Log entry, point defects in crystals that contain niobium: density of states near the Fermi level and maximum atomic spin moment

What follows are 7 point defects in crystals that contain niobium with their density of states near the Fermi level and maximum atomic spin moment. Every value comes from our own PBEsol calculations in VASP 6.6.1.

| crystal | crystal structure | defect | DOS within 0.4 eV of the Fermi level (states/eV per atom) | max. spin moment of an atom (μB) |
|---|---|---|---|---|
| NbV2WO8 | Cmm2 | Nb-on-V antisite (site 2 of 2), cell of 24 atoms | 0.408 | 1.65 |
| NbVO4 | P2_1 | Nb vacancy, cell of 35 atoms | 0.331 | 1.51 |
| NbV3O8 | Pmm2 | 6.25% N | 0.362 | 1.12 |
| Sr2NbRuO6 | I4/m | O vacancy (4-fold site), cell of 29 atoms | 0.312 | 1.05 |
| NbAlCo2 | Heusler | Al-on-Nb antisite, cell of 32 atoms | 0.548 | 0.96 |
| NbAl2Co | P4/mmm | 12.5% Hf | 0.767 | 0.69 |
| NbCo4W | F-43m | W-on-Nb antisite, cell of 24 atoms | 1.557 | 0.20 |

If you sort by maximum atomic spin moment, you will see the density of states near the Fermi level fall as the maximum atomic spin moment rises for most of the crystals, though not for every one. An exception to watch for is the Nb-on-V antisite in NbV2WO8. Its maximum atomic spin moment of 1.65 μB is above the 1.05 μB of the O vacancy in Sr2NbRuO6, and still its density of states near the Fermi level (0.408 states/eV per atom) is higher than that of the O vacancy in Sr2NbRuO6 (0.312 states/eV per atom). For the 4 entries that contain oxygen, the mean maximum atomic spin moment comes to 1.33 μB. For all other entries it is 0.62 μB.